Overview of crystals of space group Ama2 with calculated formation energy and mean nearest-neighbour distance

This table gives calculated values, not measured ones: the formation energy and mean nearest-neighbour distance of 11 crystals of space group Ama2, obtained with r2SCAN in VASP. The calculations do not produce the mean atomic mass. It comes directly from the chemical formula.

```
crystal      formation energy (eV/atom)  mean nearest-neighbour distance (Å)  mean atomic mass (u)
Cu2HgSnTe4                      -0.1785                               2.6443                   120
Cu2HgSiTe4                      -0.1220                               2.5974                   108
Cu2HgGeTe4                      -0.0953                               2.5928                   114
CuAgHgSnSe4                     -0.2554                               2.4968                   101
Cd2SiSnAs4                      -0.1602                               2.4482                    84
ZrZnCu2Se4                      -0.7796                               2.4253                    75
ZnCu2GeSe4                      -0.4365                               2.4010                    73
BeCu2SnSe4                      -0.4101                               2.3234                    71
Zn2GaAgS4                       -0.7571                               2.3154                    55
GaCuSiSe4                       -0.4958                               2.3134                    68
CuAg2AsS4                       -0.0984                               2.2956                    60
```

In general, the mean atomic mass rises with the mean nearest-neighbour distance, although not in every case. Cu2HgSiTe4 departs from this tendency: its mean nearest-neighbour distance is larger than that of Cu2HgGeTe4 (2.5974 Å against 2.5928 Å), yet its mean atomic mass is lower (108 u against 114 u). Replacing one element by the next heavier one in its group gives no steady trend in the mean nearest-neighbour distance: Cu2HgSiTe4 2.5974 Å, Cu2HgGeTe4 2.5928 Å, Cu2HgSnTe4 2.6443 Å. The largest mean nearest-neighbour distance belongs to Cu2HgSnTe4 (2.6443 Å), the smallest to CuAg2AsS4 (2.2956 Å).